The table reports densities of states near the Fermi level for 14 crystals of space group C2/m. These values were not measured but calculated, with PBEsol in SIESTA. The crystal structures had previously been relaxed with LDA. It should be kept in mind that the mean atomic mass follows from the formula and is not a calculated result.

| crystal | DOS within 0.2 eV of the Fermi level (states/eV per atom) | mean atomic mass (u) |
|---|---|---|
| Nb2W2Mo | 0.498 | 130 |
| CoGe | 0.537 | 66 |
| TaNbAl6 | 0.132 | 54 |
| Co3Pd4 | 0.983 | 86 |
| CoNi2Pd3 | 1.257 | 83 |
| Lu3In2P5 | 0.155 | 91 |
| Ta3Nb2 | 1.301 | 146 |
| NbAl6Mo | 0.413 | 44 |
| TiNbAl6 | 0.321 | 38 |
| TaMnGe4 | 0.383 | 88 |
| Zn3CuO4 | 0.387 | 40 |
| NbAl6Co | 0.450 | 39 |
| Cr2FeSe4 | 0.862 | 68 |
| Lu3In2As5 | 0.213 | 113 |

The highest density of states near the Fermi level in the table is found for Ta3Nb2 (1.301 states/eV per atom), and the lowest density of states near the Fermi level for TaNbAl6 (0.132 states/eV per atom). The mean atomic mass and the density of states near the Fermi level do not appear to be related in any systematic way here. Averaged over the 4 crystals that contain cobalt, the density of states near the Fermi level is 0.807 states/eV per atom. For the other crystals, the average is 0.466 states/eV per atom.